The table lists the calculated mean nearest-neighbour distance, formation energy, shear modulus and bulk modulus of 7 crystals that contain tellurium, obtained with PET-OMAD-S+D3(BJ) in UPET.

| crystal | mean nearest-neighbour distance (Å) | formation energy (eV/atom) | shear modulus (GPa) | bulk modulus (GPa) |
|---|---|---|---|---|
| ZnCd3Te2Se2 (Pm) | 2.5610 | -0.38 | 15 | 52.0 |
| Al4TeSeS2 (P3m1) | 2.4226 | -0.60 | 20 | 36.7 |
| BiSb5Te6Se3 (Cm) | 2.9538 | -0.20 | 21 | 46.9 |
| Bi4Sb4Te6SeS5 (Pm) | 2.8889 | -0.31 | 22 | 47.9 |
| WMoTeSe2S (Pm) | 2.4979 | -0.59 | 45 | 68.6 |
| WMoTe3S (Pmn2_1) | 2.5981 | -0.32 | 45 | 68.4 |
| WMoTe2S2 (P-6m2) | 2.5534 | -0.51 | 49 | 77.6 |

The shear modulus ranges from 15 GPa for ZnCd3Te2Se2 to 49 GPa for WMoTe2S2. A higher shear modulus mostly goes with a higher bulk modulus. One exception is BiSb5Te6Se3, whose shear modulus (21 GPa) is higher than that of ZnCd3Te2Se2 (15 GPa) while its bulk modulus (46.9 GPa) is lower than that of ZnCd3Te2Se2 (52.0 GPa). Averaged over the 3 crystals that contain molybdenum, the shear modulus is 46 GPa. The remaining crystals average 20 GPa.